## Results for point defects in crystals that contain germanium: distance to the site's neighbours and change in volume per atom

For 11 point defects in crystals that contain germanium, the distance to the site's neighbours and change in volume per atom were calculated with PET-OMat-S using UPET. The results are tabulated below.

\begin{tabular}{lrrrr}
\hline
crystal & crystal structure & defect & mean distance to neighbours (Å) & change in volume (\%) \\
\hline
Si2GeN4 & Pm & O-doped, cell of 28 atoms & 1.856 & 0.3 \\
GeO2 & I4\_1/amd & Ag-doped, cell of 30 atoms & 2.059 & 3.3 \\
Si3Ge & Cmcm & Co-doped, cell of 32 atoms & 2.252 & -0.9 \\
ZnGeP2 & I-42d & 10\% Au & 2.418 & 0.5 \\
SiGe & Cc & Ga-doped, cell of 32 atoms & 2.420 & 0.7 \\
SiGe3 & Cm & Ga-doped, cell of 32 atoms & 2.435 & 0.1 \\
Ti2Pt2SiGe & P-4m2 & 25\% Ta, −0.75\% biaxial strain in the (001) plane & 2.551 & 1.0 \\
PtGe2 & Pnnm & 6.25\% Ga, +1\% biaxial strain in the (100) plane & 2.587 & 0.3 \\
Si11Ge3 & Cm & Bi-doped, cell of 28 atoms & 2.687 & 2.4 \\
GeTe & R3m & Re-doped, cell of 54 atoms & 2.779 & -1.8 \\
GeSnSb2 & I-42d & 12.5\% Bi & 3.176 & 0.7 \\
\hline
\end{tabular}

The largest distance to the site's neighbours in the table was found for GeSnSb2 with 12.5% Bi, at 3.176 Å. The smallest distance to the site's neighbours was that of O-doped Si2GeN4, at 1.856 Å. Comparing the change in volume per atom with the distance to the site's neighbours gave no clear pattern for this set.